Calculated Young's modulus, elastic constant C12, density of states near the Fermi level and transverse speed of sound for crystals of two elements

For 15 crystals of two elements, the table gives the Young's modulus, elastic constant C12, density of states near the Fermi level and transverse speed of sound as calculated with WC in SIESTA 5.4.2.

| crystal | structure | Young's modulus (GPa) | C12 (GPa) | DOS within 0.2 eV of the Fermi level (states/eV per atom) | transverse speed of sound (km/s) |
|---|---|---|---|---|---|
| Ni3Ru | Cu3Au type | 271.6 | 214.37 | 1.779 | 3.161 |
| VN | rock salt | 438.6 | 172.81 | 0.835 | 5.212 |
| NbSi2 | I4/mmm | 326.2 | 141.18 | 0.314 | 4.910 |
| TiC | rock salt | 463.8 | 124.82 | 0.150 | 6.201 |
| HfRu | CsCl type | 272.6 | 124.18 | 0.235 | 2.746 |
| CuAg3 | Cu3Au type | 109.7 | 117.48 | 0.261 | 1.978 |
| HfC | rock salt | 460.8 | 111.78 | 0.143 | 3.869 |
| VZn3 | Cu3Au type | 203.1 | 107.20 | 0.454 | 3.233 |
| NbZn3 | Cu3Au type | 216.5 | 106.24 | 0.338 | 3.228 |
| MnZn3 | Cu3Au type | 183.2 | 104.97 | 0.535 | 3.012 |
| Ag3Sn | Cu3Au type | 74.0 | 90.57 | 0.294 | 1.644 |
| MgCu2 | P6/mmm | 110.5 | 89.93 | 0.330 | 2.649 |
| LuAg | CsCl type | 101.9 | 77.48 | 0.525 | 1.874 |
| Li3Cu | Cu3Au type | 34.1 | 26.75 | 0.362 | 2.332 |
| Li2Zn | P6/mmm | 57.5 | 16.46 | 0.374 | 2.769 |

Crystals with a higher Young's modulus mostly have a higher elastic constant C12 as well. One exception is HfC compared with Ni3Ru: a higher Young's modulus (460.8 GPa against 271.6 GPa), but a lower elastic constant C12 (111.78 GPa against 214.37 GPa).